Calculated density and mean nearest-neighbour distance of crystals of four elements

The table below lists the density and mean nearest-neighbour distance of 10 crystals of four elements, calculated with MACE-MPA-0 in MACE. The column for mean atomic mass needs no calculation, since it follows from the chemical formula.

| crystal | structure | density (g/cm³) | mean atomic mass (u) | mean nearest-neighbour distance (Å) |
|---|---|---|---|---|
| MgWH2O5 | P-1 | 4.27 | 32 | 1.5627 |
| AlWMo2N4 | Cm | 7.98 | 57 | 1.9151 |
| CoCu2SnS4 | Fmm2 | 4.61 | 54 | 2.2915 |
| Ni6IrRuSi8 | Pm | 7.13 | 54 | 2.3097 |
| V4Ni4Si3Ge | Pm | 6.64 | 50 | 2.3449 |
| Al2Ga4SbP5 | Cm | 3.81 | 51 | 2.3973 |
| Al4Co2NiPt | P4/mmm | 8.01 | 60 | 2.5028 |
| AlGa2In2As5 | Imm2 | 4.92 | 77 | 2.5354 |
| InAgTeSe | Cc | 5.57 | 107 | 2.7055 |
| BaSrSn2S6 | P-6m2 | 4.16 | 65 | 2.7469 |

At 2.7469 Å, the mean nearest-neighbour distance of BaSrSn2S6 is the largest listed here. The smallest value, 1.5627 Å, is that of MgWH2O5. Crystals with a larger mean nearest-neighbour distance mostly also have a higher mean atomic mass.

V4Ni4Si3Ge goes against this trend. Its mean nearest-neighbour distance is larger than that of AlWMo2N4, 2.3449 Å against 1.9151 Å. Yet its mean atomic mass is lower, 50 u against 57 u. InAgTeSe and BaSrSn2S6 differ little in mean nearest-neighbour distance (2.7055 Å and 2.7469 Å) but clearly in mean atomic mass (107 u and 65 u).